The table below lists the electron affinity and minimum direct gap of 6 films with (010) faces, calculated with TPSS in VASP 6.6.1. The structures used here had been relaxed beforehand with r2SCAN.

```
crystal        crystal structure    film  electron affinity (eV)  minimum direct gap (eV)
In3SbAsP(010)               Imm2   8.9 Å                    3.96                     0.72
Pb5Se2S3(010)               Immm  12.2 Å                    3.13                     1.34
Cd2TeSe(010)              Pmn2_1   8.9 Å                    4.01                     1.49
MgZn2Se3(010)               Imm2  12.2 Å                    3.87                     2.22
Li5AlO4(010)                Pmmn   6.4 Å                    1.43                     3.31
RbK2Cl3(010)                Immm  12.7 Å                    0.91                     5.25
```

Of the crystals in the table, Cd2TeSe(010) had the largest electron affinity (4.01 eV) and RbK2Cl3(010) the smallest electron affinity (0.91 eV). Crystals with a larger electron affinity mostly had a smaller minimum direct gap, though not in every case. The trend did not hold for Cd2TeSe(010) and In3SbAsP(010): Cd2TeSe(010) had the larger electron affinity (4.01 eV, against 3.96 eV for In3SbAsP(010)), but its minimum direct gap, 1.49 eV, was larger than that of In3SbAsP(010), 0.72 eV. The mean electron affinity was 3.67 eV among the 3 crystals that contain selenium and 2.10 eV among the rest.